Table of band gaps for crystals of space group Cm

Using GPAW with HSE06@PBE, the band gaps were calculated for 8 crystals of space group Cm. The table shows the results. Before these calculations, the structures had been relaxed with another method, PBEsol. Mean atomic masses come straight from the formula, not from the calculations.

```
crystal        band gap (eV)  mean atomic mass (u)
Bi2Sb2Te3S3             0.95                   114
Hf2N2O                  3.09                    80
Al5In2Sb3AsP3           1.26                    64
AlIn2N3                 1.57                    50
Mg3HgO4                 1.91                    42
InBN2                   1.34                    38
KPTeH2O3                4.04                    31
YAl4GaN6                4.05                    29
```

In most cases, a crystal with a larger band gap has a lower mean atomic mass. Hf2N2O goes against this tendency. Its band gap is larger than that of InBN2 (3.09 eV against 1.34 eV), yet its mean atomic mass, 80 u, is higher than the 38 u of InBN2. For the 3 crystals that contain indium, the band gap averages 1.39 eV. The other crystals average 2.81 eV.